We have now calculated the degree of spin polarisation near the Fermi level, maximum atomic spin moment and density of states near the Fermi level for 9 crystals of space group P2/m, using PBE in VASP 6.6.1, and the results are collected in the table. All geometries come from an earlier relaxation with PBEsol. Unlike the other columns, the mean atomic mass comes straight from the formula rather than from the calculations.

```
crystal    mean atomic mass (u)  degree of spin polarisation (%)  max. spin moment of an atom (μB)  DOS within 0.2 eV of the Fermi level (states/eV per atom)
CoNi2Cu                   59.97                            72.26                             1.639                                                        1.3
MnFe4Pt5                 125.37                            26.47                             3.481                                                        0.7
MnGaSe2Br                 72.50                            20.70                             4.228                                                        0.2
MnGaSe2Cl                 63.61                            20.25                             4.290                                                        0.2
NbVS4                     45.35                            19.77                             0.994                                                        0.6
MnCr3Se4                  65.85                            17.17                             3.593                                                        0.7
MnGaSe2I                  81.90                            13.70                             4.086                                                        0.3
TiTa2VGe4                 93.90                             7.73                             0.934                                                        0.7
MnFe4Ni5                  57.18                             5.11                             2.541                                                        0.8
```

As far as this table goes, the degree of spin polarisation near the Fermi level and the maximum atomic spin moment look unrelated. Here is the degree of spin polarisation near the Fermi level along one group: MnGaSe2Cl 20.25 %, MnGaSe2Br 20.70 %, MnGaSe2I 13.70 %. It neither rises nor falls all the way.